Below are the maximum gap near the Fermi level and maximum shift of a host atom of 12 sulfur vacancies in crystals that contain sulfur. Each value was computed with r2SCAN+D3(BJ) in VASP 6.6.1.

| crystal | crystal structure | defect | max. gap near the Fermi level (eV) | max. shift of a host atom (Å) |
|---|---|---|---|---|
| W3MoSe5S3 | P3m1 | S vacancy (site 3 of 3), cell of 35 atoms | 0.23 | 0.061 |
| PtS2 | CdI2 type | S vacancy, cell of 26 atoms | 0.25 | 0.067 |
| W2Mo2SeS7 | P3m1 | S vacancy (site 2 of 7), cell of 35 atoms | 0.29 | 0.079 |
| Mo2SeS3 | Pmm2 | S vacancy (site 2 of 3), cell of 23 atoms | 0.32 | 0.049 |
| W3MoS8 | Pmm2 | S vacancy (site 3 of 4), cell of 23 atoms | 0.54 | 0.049 |
| HfSn2SeS5 | P3m1 | S vacancy (site 2 of 5), cell of 35 atoms | 0.89 | 0.676 |
| Sn4SeS7 | P3m1 | S vacancy (site 7 of 7), cell of 35 atoms | 0.94 | 0.630 |
| ZnIn2S4 | R3m | S vacancy (next to 3 In and 1 Zn), cell of 27 atoms | 1.03 | 1.461 |
| ZrHf3Se3S5 | Pm | S vacancy (site 4 of 5), cell of 35 atoms | 1.17 | 0.388 |
| Hg2SO4 | P2/c | S vacancy, cell of 27 atoms | 1.21 | 1.444 |
| PtSn3S8 | C2/m | S vacancy (site 3 of 4), cell of 23 atoms | 1.54 | 1.173 |
| SiS2 | Ibam | S vacancy, cell of 35 atoms | 3.11 | 0.338 |

With some exceptions, the crystals with larger maximum shifts of a host atom are also those with larger maximum gaps near the Fermi level. Compare the S vacancy in ZnIn2S4 (maximum shift of a host atom 1.461 Å, maximum gap near the Fermi level 1.03 eV) with the S vacancy in SiS2 (maximum shift of a host atom 0.338 Å, maximum gap near the Fermi level 3.11 eV). The maximum shift of a host atom is larger for the S vacancy in ZnIn2S4, but the maximum gap near the Fermi level is smaller, contrary to the tendency. The tendency is also broken by the S vacancy in PtS2 and the S vacancy in W3MoS8. Although the maximum shift of a host atom of the S vacancy in PtS2 is larger, at 0.067 Å against 0.049 Å, its maximum gap near the Fermi level of 0.25 eV is smaller than the 0.54 eV of the S vacancy in W3MoS8.